### Calculated density and lattice parameter a of crystals of space group Fmm2 that contain molybdenum

We calculated the density and lattice parameter a of 6 crystals of space group Fmm2 that contain molybdenum. The calculations used EAM and were run in LAMMPS 22 Jul 2025. The mean atomic mass is not a result of the calculations. It follows from the formula.

```
crystal   density (g/cm³)  mean atomic mass (u)  a (Å)
Ta3Co2Mo             13.8                 126.1  4.946
TaW2Mo2              15.3                 148.1  3.178
W4Mo3                15.4                 146.2  3.162
TaWMo                15.6                 153.6  3.196
Ta2W2Mo              16.5                 165.1  3.201
TaW3Mo               17.0                 165.7  3.181
```

The data give no clear trend between the lattice parameter a and the density. The largest lattice parameter a belongs to Ta3Co2Mo, at 4.946 Å. The smallest belongs to W4Mo3, at 3.162 Å.